# Crystals that contain aluminium: band gap, effective electron mass and formation energy

This table covers 8 crystals that contain aluminium. Its columns hold the band gap, effective electron mass and formation energy, which we obtain from PBE calculations in GPAW. The mean atomic mass does not come from the calculations. It follows from the formula.

| crystal | structure | band gap (eV) | electron mass (mₑ) | mean atomic mass (u) | formation energy (eV/atom) |
|---|---|---|---|---|---|
| VAlCd4O8 | P2/m | 0.429 | 0.56 | 46.83 | −1.571 |
| YAl3O6 | C2/m | 4.446 | 0.39 | 26.58 | −3.013 |
| AlInAg2O4 | P-1 | 0.792 | 0.36 | 52.69 | −1.442 |
| Li2Al2TeSe3 | C2 | 2.635 | 0.30 | 54.04 | −0.991 |
| Al2CdS4 | I-4 | 2.705 | 0.26 | 42.09 | −0.984 |
| Al4SbAsP2 | P-42m | 0.617 | 0.20 | 45.82 | −0.432 |
| Sc2AlIn3N6 | Cm | 1.144 | 0.16 | 45.45 | −0.574 |
| AlInS3 | P6_3/mmc | 0.960 | 0.14 | 47.60 | −0.732 |

The effective electron mass is largest for VAlCd4O8 and smallest for AlInS3: 0.56 mₑ against 0.14 mₑ. Crystals with a larger effective electron mass mostly have a lower formation energy. Al4SbAsP2 and AlInS3 break the tendency. The effective electron mass is larger for Al4SbAsP2 (0.20 mₑ, against 0.14 mₑ), while the formation energy is higher for Al4SbAsP2 (−0.432 eV/atom, against −0.732 eV/atom). The mean effective electron mass comes to 0.44 mₑ for the 3 crystals that contain oxygen, against 0.21 mₑ for the rest.